**Computed density of states near the Fermi level and lattice parameter b for crystals of space group Immm**

We calculated the density of states near the Fermi level and lattice parameter b of 11 crystals of space group Immm with LDA as implemented in Quantum ESPRESSO, and the table that follows reports the values obtained.

```
crystal  DOS within 0.2 eV of the Fermi level (states/eV per atom)  b (Å)
FeNi4                                                         1.17   3.45
Co4Cu                                                         0.97   3.45
VPt2                                                          0.66   3.75
TaPd2                                                         0.57   3.83
CoW2B2                                                        0.47   4.49
Ta2VC3                                                        0.42   4.34
NiMo2B2                                                       0.36   4.49
NiW2B2                                                        0.30   4.50
Cd2HgH6                                                       0.16   4.76
ZrHf2C3                                                       0.14   4.60
Ba2CuO3                                                       0.11   4.05
```

Of all the crystals listed, FeNi4 shows the highest density of states near the Fermi level (1.17 states/eV per atom) and Ba2CuO3 the lowest (0.11 states/eV per atom). As a rule, though not without exceptions, the crystals with a larger lattice parameter b are those with a lower density of states near the Fermi level. An exception to the trend appears when NiW2B2 is compared with Ba2CuO3. The lattice parameter b of NiW2B2, 4.50 Å, is larger than that of Ba2CuO3, 4.05 Å, and still its density of states near the Fermi level is higher, 0.30 states/eV per atom against 0.11 states/eV per atom.